Calculations with MACE-MPA-0, performed in MACE, yield the density and volume per atom of the 11 crystals of space group R32 listed below. The mean atomic mass is determined by the formula alone and requires no calculation.

```
crystal     mean atomic mass (u)  density (g/cm³)  volume per atom (Å³)
LaSc2SbO6                  44.66             5.52                13.424
KLiNb2S6                   42.42             3.27                21.561
Sc3BiO6                    43.98             5.57                13.103
LuGaO3                     58.54             8.23                11.816
Ga7Te10                   103.77             5.14                33.544
Mg2CdCu3O6                 37.30             5.19                11.926
KBe2BO3F2                  17.10             2.22                12.780
BaAl2RuO6                  38.84             5.61                11.505
AlGa3O6                    33.21             5.72                 9.648
SnO2                       50.24             3.12                26.765
Ta3CN2                     97.15            14.46                11.157
```

The volume per atom ranges from 9.648 Å³ for AlGa3O6 to 33.544 Å³ for Ga7Te10. The volume per atom and the density tend to move in opposite directions across the table. An exception is Ga7Te10 compared with KBe2BO3F2. Although Ga7Te10 has the larger volume per atom, 33.544 Å³ against 12.780 Å³, its density of 5.14 g/cm³ is higher than the 2.22 g/cm³ of KBe2BO3F2. Density equals mean atomic mass over volume per atom. For Ga7Te10 the mean atomic mass is 103.77 u, for KBe2BO3F2 it is 17.10 u, and the heavier atoms of Ga7Te10 more than compensate for its larger volume per atom. That is why Ga7Te10 is the denser crystal. A mean volume per atom of 13.871 Å³ is found for the 8 crystals that contain oxygen, and one of 22.087 Å³ for the rest. It should be kept in mind that these calculations say nothing about whether all of the crystals can be made. Several of them exist only on paper.